Films with (010) faces, density of states near the Fermi level and work function

This table holds the calculated density of states near the Fermi level and work function of 11 films with (010) faces. The calculations were done in SIESTA 5.4.2 at the optB88-vdW level. All calculations start from structures relaxed beforehand with PBE.

```
crystal        crystal structure                     film  DOS within 0.2 eV of the Fermi level (states/eV per atom)  work function (eV)
ZrNbZn2(010)                Amm2                    6.3 Å                                                       1.11                 3.2
HfTiVN3(010)                Imm2                    4.4 Å                                                       0.46                 2.9
ZrTiSi4(010)              P2_1/m                    3.6 Å                                                       0.52                 4.2
Al2Ni(010)                P2_1/m                    4.2 Å                                                       0.54                 4.3
HfTiSi4(010)                Amm2                    7.2 Å                                                       0.70                 4.4
AlNi2As(010)              Pmc2_1                   11.4 Å                                                       0.51                 4.8
Zr3CN2(010)                 Immm                    4.6 Å                                                       0.42                 2.5
TiMo(010)                      –  12 Å, Ti at the surface                                                       1.22                 4.2
RbRu2Ge2(010)               Fddd                    5.3 Å                                                       1.03                 2.7
ZrSiGe(010)                 Fdd2                    4.6 Å                                                       0.73                 3.8
Ti6CN5(010)                 C2/m                    9.0 Å                                                       0.42                 3.1
```

The mean density of states near the Fermi level is 0.43 states/eV per atom for the 3 crystals that contain nitrogen and 0.80 states/eV per atom for all others. In this table, the density of states near the Fermi level and the work function show no clear relation.